### Films that contain phosphorus and their electron affinity and band gap

For 12 films that contain phosphorus, electron affinity and band gap were calculated with Quantum ESPRESSO 7.5 at the PBEsol level, and the results are collected below.

```
crystal          crystal structure                    film  electron affinity (eV)  band gap (eV)
AlGa2P3(100)                 I-4m2                   3.9 Å                     3.8          1.979
Al2Ga3P5(11-20)                R3m                   3.9 Å                     3.9          1.913
Ga3As2P(100)                Pmn2_1                   7.9 Å                     4.1          0.994
AlP(110)               zinc blende                   9.7 Å                     4.8          0.906
Ga3AsP2(010)                  Imm2                  17.5 Å                     4.3          0.795
InP(10-10)                wurtzite                   7.2 Å                     4.0          1.172
In3As2P(110)                C222_1                   5.7 Å                     3.5          1.209
Al2GaAs2P(100)                Imm2                   4.0 Å                     3.7          1.811
Al2GaIn2P5(010)                 Cm                   4.0 Å                     3.8          1.915
GaP(10-10)                       –  10 Å, P at the surface                     3.9          1.307
AlGa4P5(100)                 I-4m2                   3.9 Å                     3.8          1.858
GaIn2AsP2(010)                Imm2                   6.1 Å                     4.5          0.389
```

At 1.979 eV, the band gap of AlGa2P3(100) is the largest in the set, while GaIn2AsP2(010) comes lowest with 0.389 eV. Crystals with a larger electron affinity mostly have a smaller band gap, though not in every case. Against this trend, Al2Ga3P5(11-20) has a larger electron affinity than In3As2P(110) (3.9 eV and 3.5 eV), but its band gap of 1.913 eV is larger than the 1.209 eV of In3As2P(110). On average, the band gap comes to 1.730 eV for the 6 crystals that contain aluminium, against 0.978 eV for the rest.